Using r2SCAN+rVV10 in the unnamed code, the product of resistivity and mean free path, c-axis Drude plasma energy, formation energy and density of states near the Fermi level were calculated for 9 crystals that contain nickel, and these values make up the table below.

```
crystal,resistivity × mean free path (×10⁻¹⁶ Ω m²),c-axis Drude plasma energy (eV),formation energy (eV/atom),DOS within 0.2 eV of the Fermi level (states/eV per atom)
Al3Ni2Rh (P-3m1),8.02,6.47,-0.7885,0.539
Al3NiRhRu (P4mm),16.60,3.85,-0.8731,0.259
Al3CoNi2 (P-3m1),7.87,5.71,-0.5945,0.641
NiAuSn2 (P-3m1),10.35,5.08,-0.2221,0.417
Al3Ni2Ag (P4/mmm),9.11,7.03,-0.4571,0.305
Al3NiIrRu (P4mm),15.41,4.02,-0.8356,0.249
InNi3 (I4/mmm),9.32,5.12,-0.0316,1.371
AlNi2Cu (P4/mmm),18.27,4.99,-0.3849,0.252
Al3NiPtRu (P4mm),13.11,3.55,-0.8374,0.275
```

- At 7.03 eV, the c-axis Drude plasma energy of Al3Ni2Ag is the highest in the table, whereas Al3NiPtRu has the lowest c-axis Drude plasma energy, with 3.55 eV.
- Crystals with a higher c-axis Drude plasma energy tend to have a smaller product of resistivity and mean free path, although this is a general tendency and not a strict rule.
- An example that breaks the trend is AlNi2Cu, whose c-axis Drude plasma energy of 4.99 eV is higher than the 3.55 eV of Al3NiPtRu, but whose product of resistivity and mean free path of 18.27 ×10⁻¹⁶ Ω m² is larger than the 13.11 ×10⁻¹⁶ Ω m² of Al3NiPtRu.
- The mean c-axis Drude plasma energy of the other crystals is 5.73 eV, while the 3 that contain ruthenium reach a mean of 3.81 eV.